Table of effective electron mass, volume per atom and shear modulus for crystals that contain potassium

The table below lists the effective electron mass, volume per atom and shear modulus of 6 crystals that contain potassium, all calculated with r2SCAN in the unnamed code.

| crystal | structure | electron mass (mₑ) | volume per atom (Å³) | shear modulus (GPa) |
|---|---|---|---|---|
| K4I3Cl | Im-3m | 0.33 | 36.82 | 7.9 |
| K3NaTe2O8 | P-3m1 | 0.57 | 17.34 | 15.6 |
| K2ZnCdP2 | P-6m2 | 0.11 | 26.15 | 24.8 |
| KLaSn2O6 | Pmm2 | 0.24 | 13.38 | 95.1 |
| KLaSn2O6 | P4/mmm | 0.24 | 13.38 | 95.4 |
| KLaSn2O6 | Fm-3m | 0.23 | 13.30 | 100.3 |

The volume per atom and the shear modulus largely run against each other here: a larger volume per atom usually comes with a lower shear modulus. One exception is given by K2ZnCdP2 and K3NaTe2O8: the volume per atom is larger for K2ZnCdP2 (26.15 Å³) than for K3NaTe2O8 (17.34 Å³), while the shear modulus is higher for K2ZnCdP2 (24.8 GPa) than for K3NaTe2O8 (15.6 GPa). The mean shear modulus is 96.9 GPa among the 3 entries that contain lanthanum and 16.1 GPa among those that do not.